# Maximum gap near the Fermi level and maximum atomic spin moment of sulfur-doped crystals that contain fluorine

Using VASP with PBEsol, we computed the maximum gap near the Fermi level and maximum atomic spin moment of 9 sulfur-doped crystals that contain fluorine. The table gives the values.

```
crystal   crystal structure                                                               defect  max. gap near the Fermi level (eV)  max. spin moment of an atom (μB)
CsBrF4                 Immm                                            S-doped, cell of 24 atoms                                 1.3                             0.419
SrCdF4                 R-3m                                            S-doped, cell of 24 atoms                                 2.0                             0.499
AlTlF4               I4/mcm                                            S-doped, cell of 24 atoms                                 2.1                             0.370
BaIF                 P4/nmm                                            S-doped, cell of 24 atoms                                 2.9                             0.309
CsAs4F13                I-4                                            S-doped, cell of 36 atoms                                 3.0                             0.301
SrHF                  I-4m2  S-doped, +0.75% biaxial strain in the (001) plane, cell of 24 atoms                                 3.5                             0.269
MgF2                   Pa-3                                            S-doped, cell of 24 atoms                                 3.6                             0.484
SrClF                P4/nmm                                            S-doped, cell of 24 atoms                                 4.2                             0.480
LuYO2F2                 R3m                                            S-doped, cell of 24 atoms                                 4.6                             0.362
```

No clear trend linked the maximum atomic spin moment to the maximum gap near the Fermi level in this set of crystals. The maximum gap near the Fermi level was largest for S-doped LuYO2F2 (4.6 eV) and smallest for S-doped CsBrF4 (1.3 eV).